Calculated volume per atom, minimum optical phonon frequency and bulk modulus for crystals that contain ruthenium

The following table gives the volume per atom, minimum optical phonon frequency and bulk modulus of 8 crystals that contain ruthenium. The values are results of SevenNet-l3i5 calculations carried out in SevenNet.

| crystal | structure | volume per atom (Å³) | min. optical phonon at Γ (cm⁻¹) | bulk modulus (GPa) |
|---|---|---|---|---|
| HfNbRu2O8 | P2/m | 11.67 | 10.1 | 234 |
| Co5NiRu | Cm | 11.14 | 104.0 | 207 |
| TiIrRu2Si4 | Pm | 13.62 | 102.0 | 193 |
| PtRu3SiGe3 | Pm | 15.10 | 73.8 | 175 |
| PtRuSiGe | Pm | 15.18 | 54.3 | 169 |
| CoNiRuSi6 | P3m1 | 13.64 | 79.9 | 166 |
| Al6CoRu3 | P3m1 | 15.15 | 65.0 | 136 |
| Zn3Ru2 | P4_132 | 14.29 | 40.8 | 126 |

Of the crystals in the table, HfNbRu2O8 has the highest bulk modulus, at 234 GPa, and Zn3Ru2 the lowest, at 126 GPa. Sorting the table by volume per atom shows the bulk modulus decreasing for the most part. PtRuSiGe and Zn3Ru2 do not fit the pattern. With 15.18 Å³, PtRuSiGe has a larger volume per atom than Zn3Ru2 with 14.29 Å³, yet the bulk modulus of PtRuSiGe (169 GPa) is higher than that of Zn3Ru2 (126 GPa). A further exception is PtRu3SiGe3: its volume per atom of 15.10 Å³ is larger than the 13.64 Å³ of CoNiRuSi6, yet its bulk modulus of 175 GPa is higher than the 166 GPa of CoNiRuSi6. Calculations of this kind do not show whether all of these crystals can be made, and some of them exist only on paper.